Using VASP with PBE, we calculated the defect formation energy and gap between filled and empty levels of 11 point defects in crystals that contain titanium, and the results are collected in the table.

| crystal | crystal structure | defect | defect formation energy (eV) | gap between filled and empty levels (eV) |
|---|---|---|---|---|
| TiGeO4 | Cmmm | O vacancy (next to 1 Ge and 2 Ti), cell of 23 atoms | 4.083 | 1.1 |
| TiSiC2 | P3m1 | C vacancy (site 8 of 8), cell of 47 atoms | 1.191 | 0.0 |
| Ti2NiPtSi2 | Pmc2_1 | Ti vacancy (next to 4 Ni, 2 Pt, 5 Si and 4 Ti), cell of 23 atoms | 3.228 | 0.0 |
| TiSi5C6 | P3m1 | Ti vacancy, cell of 47 atoms | 4.234 | 0.9 |
| Hf2TiVO8 | P2/m | O vacancy (next to 1 Hf and 2 V), cell of 23 atoms | 4.091 | 0.0 |
| Ti2N2O | Cmc2_1 | O vacancy, cell of 29 atoms | 6.044 | 0.3 |
| TiO2 | Fd-3m | Ti vacancy, cell of 23 atoms | 8.016 | 0.0 |
| BaSr2Ti2SnO9 | P3m1 | Ti vacancy (site 2 of 2), cell of 29 atoms | 14.428 | 0.0 |
| Li4TiO4 | Cmcm | O interstitial, cell of 37 atoms | 0.988 | 3.8 |
| HfTiO4 | P-42_1m | H interstitial, cell of 25 atoms | 0.569 | 0.0 |
| Mg2ZrTiS6 | R3 | Mg-on-Zr antisite, cell of 40 atoms | 3.804 | 0.0 |

Values of defect formation energy range from 0.569 eV for the H interstitial in HfTiO4 up to 14.428 eV for the Ti vacancy in BaSr2Ti2SnO9. Here, defect formation energy and gap between filled and empty levels show no consistent connection. Energies refer to neutral defects and to atoms exchanged with the pure elements.